The volume per atom, elastic constant C11 and Poisson's ratio of the 13 crystals of space group P4/mmm in the following table are calculated values, obtained with PET-OMat-S as implemented in UPET.

```
crystal,volume per atom (Å³),C11 (GPa),Poisson's ratio
Ru3WSi2,13.4,483.9,0.2964
ScTiN2,10.5,430.3,0.2131
La2AlGaO6,11.5,312.1,0.2500
TaAl2Rh,15.4,244.1,0.3258
GaCuRe2,13.9,243.4,0.3743
Ti2AlW,16.3,219.5,0.2833
CaYFe2O5,12.6,218.5,0.3301
MnAl2W,14.5,178.8,0.2759
TiTaAg2,17.4,170.4,0.3489
Ti2AlAg,16.6,153.9,0.2980
Y2Ga8Cu,19.0,106.1,0.2845
Na2CaIN,23.4,50.7,0.1917
SrLi4Se2I2,28.7,43.5,0.2836
```

At one end of the range stands GaCuRe2, whose Poisson's ratio of 0.3743 is the highest in the table, and at the other end Na2CaIN, with 0.1917. No consistent pattern links the elastic constant C11 to the Poisson's ratio among the crystals listed.